This table holds mean nearest-neighbour distance and work function for 10 films that contain titanium, all calculated in VASP at the PBEsol level.

```
crystal          crystal structure                     film  mean nearest-neighbour distance (Å)  work function (eV)
Ti4Co5Si6(110)                   –   9 Å, Ti at the surface                                 2.29               4.523
HfTiC(11-20)                   R3m                    4.8 Å                                 2.07               3.355
HfTiCN(11-20)                  R3m                    4.7 Å                                 2.10               3.577
Ti2W3(110)                       –  11 Å, Ti at the surface                                 2.69               4.509
TiSi(100)                     Cmmm                   14.5 Å                                 2.61               3.883
ZrTi2N3(100)                  C2/m                    6.5 Å                                 2.08               2.499
TiW2(100)                     Fmmm                    4.7 Å                                 2.55               3.719
ZrHf3Ti2N6(100)               C2/m                    4.7 Å                                 2.13               3.443
ZrHfTi2N4(100)              I4/mmm                    8.8 Å                                 2.10               2.381
TiAl2(100)                    Cmmm                    5.9 Å                                 2.74               4.249
```

Crystals with a larger mean nearest-neighbour distance mostly have a larger work function as well. TiSi(100) and Ti4Co5Si6(110) go against this tendency. TiSi(100) has the larger mean nearest-neighbour distance (2.61 Å against 2.29 Å), yet its work function is smaller: 3.883 eV against 4.523 eV. The mean nearest-neighbour distance of HfTiCN(11-20) and ZrTi2N3(100) is almost equal, 2.10 Å and 2.08 Å. Their work function differs clearly: 3.577 eV against 2.499 eV.